Surface energy, ionisation energy, band gap and electron affinity across a set of films with (110) faces that contain sulfur

The table below lists the surface energy, ionisation energy, band gap and electron affinity of 9 films with (110) faces that contain sulfur. All values were calculated with PBEsol in GPAW 26.7.0.

```
crystal	crystal structure	film	surface energy (J/m²)	ionisation energy (eV)	band gap (eV)	electron affinity (eV)
BaS(110)	rock salt	11.2 Å	0.73	3.74	1.543	2.195
CuBS2(110)	I-42d	3.5 Å	0.33	5.88	2.102	3.781
LaSO(110)	Cmce	10.7 Å	0.97	3.54	1.712	1.827
ZnS(110)	zinc blende	7.6 Å	0.53	6.06	2.465	3.598
SnS2(110)	I-42d	10.2 Å	0.60	6.48	1.496	4.986
SnS(110)	rock salt	12.2 Å	0.28	4.35	0.513	3.836
SiS2(110)	I-42d	13.6 Å	0.70	6.74	2.383	4.356
Cd3SeS2(110)	Cmc2_1	6.3 Å	0.39	6.01	1.948	4.063
Sb2AsS2(110)	C2/m	7.3 Å	0.44	5.25	1.002	4.243
```

Among these crystals, the electron affinity is largest for SnS2(110) (4.986 eV) and smallest for LaSO(110) (1.827 eV). The electron affinity and the ionisation energy seem to follow each other: in most cases, a crystal with a larger electron affinity also has a higher ionisation energy.

Sb2AsS2(110) and ZnS(110) go against this tendency. Sb2AsS2(110) has the larger electron affinity of the two (4.243 eV against 3.598 eV), but its ionisation energy (5.25 eV) is lower than that of ZnS(110) (6.06 eV). Although the electron affinity of CuBS2(110) (3.781 eV) is almost equal to that of SnS(110) (3.836 eV), the ionisation energy differs clearly: 5.88 eV against 4.35 eV.